**The minimum direct gap and Poisson's ratio of crystals that contain hafnium**

For 7 crystals that contain hafnium we tabulate the minimum direct gap and Poisson's ratio. These are computed results, obtained with r2SCAN+D3(BJ)-ATM using the unnamed plane-wave code. The column of mean atomic masses needs no calculation, since it comes straight from the formula.

```
crystal            minimum direct gap (eV)  Poisson's ratio  mean atomic mass (u)
ZrHfO4 (Pmmn)                          4.8           0.3442                    56
ZrHfO4 (Cmmm)                          4.2           0.2988                    56
HfO2 (rutile)                          4.5           0.2957                    70
KLaHf2O6 (P4/mmm)                      4.2           0.2672                    63
HfSi3O8 (P2/m)                         2.3           0.2447                    33
SrCaHf2O6 (Cmmm)                       4.3           0.2398                    58
HfTiS4 (P-3m1)                         0.7           0.2120                    59
```

As a general trend, a crystal with a higher Poisson's ratio tends to have a larger minimum direct gap too. One case running against this is ZrHfO4 (Cmmm), whose Poisson's ratio (0.2988) exceeds that of SrCaHf2O6 (0.2398) while its minimum direct gap (4.2 eV) is smaller than that of SrCaHf2O6 (4.3 eV). The highest Poisson's ratio in the table belongs to ZrHfO4 (Pmmn), at 0.3442, and the lowest to HfTiS4, at 0.2120.